# Calculated values for films with (10-10) faces that contain tin, work function, surface energy and mean nearest-neighbour distance

For 14 films with (10-10) faces that contain tin we calculated the work function, surface energy and mean nearest-neighbour distance with PBE, using VASP 6.6.1. The results are collected in the table below.

```
crystal          crystal structure    film  work function (eV)  surface energy (J/m²)  mean nearest-neighbour distance (Å)
SiSnC2(10-10)               P6_3mc   8.7 Å                4.83                   1.59                                 1.93
TiCuSn(10-10)               P6_3mc   3.8 Å                4.53                   1.36                                 2.71
LiPt2Sn(10-10)            P6_3/mmc   3.9 Å                4.52                   1.20                                 2.60
NiAuSn2(10-10)               P-3m1  10.9 Å                4.32                   0.76                                 2.63
Cu3AuSn4(10-10)              P-3m1   3.7 Å                4.31                   0.55                                 2.61
CuSn(10-10)              NiAs type  14.2 Å                4.24                   0.74                                 2.61
AuPdSn2(10-10)               P-3m1  14.6 Å                4.23                   0.70                                 2.76
ZnNiSn2(10-10)               P-3m1   7.3 Å                4.22                   0.77                                 2.56
ZnPtSn2(10-10)               P-3m1   7.6 Å                4.20                   0.66                                 2.67
CuAuSn2(10-10)               P-3m1   7.5 Å                4.17                   0.65                                 2.68
AuSn(10-10)              NiAs type  15.3 Å                4.14                   0.51                                 2.84
NiAgSn2(10-10)               P-3m1   7.2 Å                4.08                   0.80                                 2.60
Na2LiSn(10-10)            P6_3/mmc   8.7 Å                3.25                   0.55                                 2.95
Na2AgSn(10-10)            P6_3/mmc  12.6 Å                3.05                   0.51                                 2.97
```

In most rows, a higher surface energy is paired with a smaller mean nearest-neighbour distance. Treat this as a tendency, not a rule. TiCuSn(10-10) and Cu3AuSn4(10-10) go against this tendency. The surface energy of TiCuSn(10-10) (1.36 J/m²) is higher than that of Cu3AuSn4(10-10) (0.55 J/m²), yet its mean nearest-neighbour distance (2.71 Å) is larger than the mean nearest-neighbour distance of Cu3AuSn4(10-10) (2.61 Å).